Using r2SCAN+D3(BJ)-ATM as implemented in the unnamed plane-wave code, we obtain the gap between filled and empty levels, change in volume per atom, substitution energy and distance to the site's neighbours of 8 point defects in crystals that contain scandium, shown in the table.

| crystal | crystal structure | defect | gap between filled and empty levels (eV) | change in volume (%) | substitution energy (eV) | mean distance to neighbours (Å) |
|---|---|---|---|---|---|---|
| Sc2Ge2O7 | C2/m | Sn-doped, cell of 33 atoms | 4.720 | 1.8 | 1.05 | 1.9384 |
| ScTaO4 | P2/c | Re-doped, cell of 24 atoms | 0.564 | −0.2 | 5.95 | 1.9730 |
| ScVO4 | I4_1/a | Bi-doped, cell of 24 atoms | 2.310 | 4.0 | 6.58 | 1.9967 |
| ScZnInO4 | R3m | Al-doped, cell of 28 atoms | 2.425 | −3.0 | −2.25 | 2.0145 |
| ScSbO4 | I-4 | Cd-doped, cell of 48 atoms | 0.497 | −5.2 | 8.82 | 2.1115 |
| Sc4In3N7 | C2/m | Cd-doped, cell of 28 atoms | 0.000 | 0.4 | 1.93 | 2.3768 |
| Sc4C3 | I-43d | As-doped, cell of 28 atoms | 0.000 | 4.7 | 0.08 | 2.5133 |
| ScPtSb | half-Heusler | Hf-doped, cell of 48 atoms | 0.000 | 0.1 | 1.59 | 2.6934 |

- Crystals that contain oxygen, 5 in number, reach a mean gap between filled and empty levels of 2.103 eV, while the others reach 0.000 eV.
- The gap between filled and empty levels and the distance to the site's neighbours run in opposite directions, with a larger gap between filled and empty levels generally going with a smaller distance to the site's neighbours.
- Al-doped ScZnInO4 departs from this trend: its gap between filled and empty levels is larger than that of Re-doped ScTaO4 (2.425 eV against 0.564 eV), yet its distance to the site's neighbours is larger (2.0145 Å against 1.9730 Å).

Each defect is neutral, and its energy refers to exchange of atoms with the pure elements.